We calculated the densities of states near the Fermi level of 6 crystals of space group P-6m2 with PW91, using GPAW. The results are shown in the table below. The crystal structures used here were relaxed beforehand with a different method, PBE+D3(BJ). The column with the mean atomic mass is different from the others, because it depends only on the formula and not on any calculation.

```
crystal     mean atomic mass (u)  DOS within 0.2 eV of the Fermi level (states/eV per atom)
VPSe4                         66                                                      0.316
NbAsTe2Se2                    97                                                      0.716
NbSbTe2Se2                   105                                                      0.691
NbBiTe2Se2                   119                                                      0.684
VBiSe4                        96                                                      0.528
VAsSe4                        74                                                      0.338
```

Comparing any two crystals in the table, the one with the higher mean atomic mass will usually have the higher density of states near the Fermi level too. This is a general pattern rather than a rule without exceptions. We can see an exception when we compare NbBiTe2Se2 with NbAsTe2Se2. NbBiTe2Se2 has the higher mean atomic mass (119 u against 97 u), and yet its density of states near the Fermi level of 0.684 states/eV per atom is lower than the 0.716 states/eV per atom of NbAsTe2Se2.

Looking only at the mean atomic mass, we could hardly tell NbAsTe2Se2 (97 u) from VBiSe4 (96 u). Their density of states near the Fermi level, however, is clearly different, with 0.716 states/eV per atom for NbAsTe2Se2 and 0.528 states/eV per atom for VBiSe4. A simple series shows a clear trend. In NbAsTe2Se2 0.716 states/eV per atom, NbSbTe2Se2 0.691 states/eV per atom, NbBiTe2Se2 0.684 states/eV per atom, one element is replaced by the next one down its group, and each replacement lowers the density of states near the Fermi level.